Computed distance to the site's neighbours, gap between filled and empty levels and change in volume per atom across point defects in crystals that contain boron

The table lists the distance to the site's neighbours, gap between filled and empty levels and change in volume per atom of 14 point defects in crystals that contain boron, calculated with HSE06 in the unnamed plane-wave code.

```
crystal	crystal structure	defect	mean distance to neighbours (Å)	gap between filled and empty levels (eV)	change in volume (%)
Ga5InBAs7	R3m	5% Be	2.283	0.00	-1.210
CaPdBN	P4/nmm	O-doped, cell of 32 atoms	1.376	0.00	-0.205
MgB4	Pnma	Sn-doped, cell of 40 atoms	2.287	0.00	6.606
B	R-3m	2.08% Be	1.839	0.63	0.940
Ga3B4P7	I-4m2	25% Al	2.302	1.02	8.618
InAg2BSe4	I-4	Ga-doped, cell of 32 atoms	2.449	1.61	-1.625
BP	zinc blende	In-doped, cell of 54 atoms	2.304	1.65	3.740
YAl3B4O12	R32	Ge-doped, cell of 40 atoms	1.733	2.33	2.760
BN	wurtzite	Fe-doped, cell of 72 atoms	1.812	2.97	2.493
AlAg2BS4	I-4	In-doped, cell of 40 atoms	2.431	2.98	4.144
CuBC4N4	P-43m	P-doped, cell of 40 atoms	1.530	4.08	2.591
KZn2BBr2O3	R32	S-doped, cell of 36 atoms	1.857	4.77	1.014
AgBC4N4	P-43m	As-doped, cell of 40 atoms	1.639	4.89	3.106
BaGeB2O6	R-3	12.5% Al	1.754	5.87	2.038
```

The gap between filled and empty levels and the distance to the site's neighbours vary here without an evident connection.